**Density of states near the Fermi level and mean nearest-neighbour distance of crystals of three elements**

The table holds calculated density of states near the Fermi level and mean nearest-neighbour distance for 11 crystals of three elements. The method was vdW-DF-C09, and the program was SIESTA. The mean atomic mass needs no calculation of the crystal. The formula is enough.

| crystal | DOS within 0.2 eV of the Fermi level (states/eV per atom) | mean nearest-neighbour distance (Å) | mean atomic mass (u) |
|---|---|---|---|
| Zn3Ni3Ge2 (Pmm2) | 0.40 | 2.51 | 65 |
| Al3Cu2Ag (Fmm2) | 0.30 | 2.51 | 53 |
| RuBiO3 (R3c) | 0.65 | 2.11 | 72 |
| Au3AsSe4 (I-42m) | 0.51 | 2.56 | 123 |
| IrSO (Cmmm) | 0.56 | 2.10 | 80 |
| NbAgP2 (R-3m) | 0.37 | 2.60 | 66 |
| Ba3Al2Sn2 (Immm) | 0.36 | 3.07 | 100 |
| CdCuO2 (P4/mmm) | 0.20 | 2.06 | 52 |
| Zn4SnS5 (R-3m) | 0.11 | 2.57 | 54 |
| ZrTiC2 (Pmmn) | 0.15 | 2.21 | 41 |
| GaIn2S4 (P3m1) | 0.44 | 2.47 | 61 |

Of all the crystals, RuBiO3 has the highest density of states near the Fermi level. It is 0.65 states/eV per atom. At the other end stands Zn4SnS5, with 0.11 states/eV per atom. Sort the crystals by mean atomic mass. The density of states near the Fermi level then mostly grows as well. So a higher mean atomic mass tends to mean a higher density of states near the Fermi level.

The trend fails for Ba3Al2Sn2 and GaIn2S4. Their mean atomic mass values are 100 u and 61 u. Their density of states near the Fermi level values are 0.36 states/eV per atom and 0.44 states/eV per atom. The density of states near the Fermi level of Ba3Al2Sn2 is lower, although its mean atomic mass is higher. Likewise, Au3AsSe4 does not follow the trend when set beside RuBiO3. It has a higher mean atomic mass (123 u against 72 u). Yet its density of states near the Fermi level is lower (0.51 states/eV per atom against 0.65 states/eV per atom).